### Table of formation energy and volume per atom for crystals that contain tellurium

For 10 crystals that contain tellurium we computed the formation energy and volume per atom at the PET-OMat-S level in UPET 0.3.1. The results are given in the following table. The mean atomic mass column is derived from the formula alone and is not part of the computed results.

| crystal | structure | formation energy (eV/atom) | volume per atom (Å³) | mean atomic mass (u) |
|---|---|---|---|---|
| Ge2As2Te3S2 | Cm | -0.038 | 27.63 | 82.4 |
| InAuTe2 | P3m1 | -0.222 | 34.85 | 141.7 |
| Mg3CdTe2Se2 | Pmmm | -0.806 | 24.58 | 74.8 |
| LiGaTe2 | R3m | -0.555 | 30.79 | 83.0 |
| Na6TeC | R-3m | 0.186 | 28.34 | 34.7 |
| CdSnTe2 | R3m | -0.258 | 41.26 | 121.6 |
| Nb5Te4 | I4/m | -0.374 | 22.67 | 108.3 |
| Ti2SiTe6 | C2/m | -0.457 | 28.80 | 98.8 |
| Zn6Hg4Te5Se4S | Pm | -0.381 | 28.94 | 109.0 |
| MgZnHgTe3 | P3m1 | -0.485 | 33.63 | 112.2 |

Looking at the volume per atom, CdSnTe2 comes out on top with 41.26 Å³, and Nb5Te4 comes last with 22.67 Å³. Crystals with a larger volume per atom tend to have a higher mean atomic mass as well, though not in every case. The trend does not hold for Na6TeC and Nb5Te4. The volume per atom is 28.34 Å³ for Na6TeC and 22.67 Å³ for Nb5Te4, while the mean atomic mass is 34.7 u for Na6TeC, which is lower than the 108.3 u of Nb5Te4. A good pair to compare is Na6TeC and Ti2SiTe6. Their volumes per atom are close, at 28.34 Å³ and 28.80 Å³, while their mean atomic masses are well apart, at 34.7 u and 98.8 u.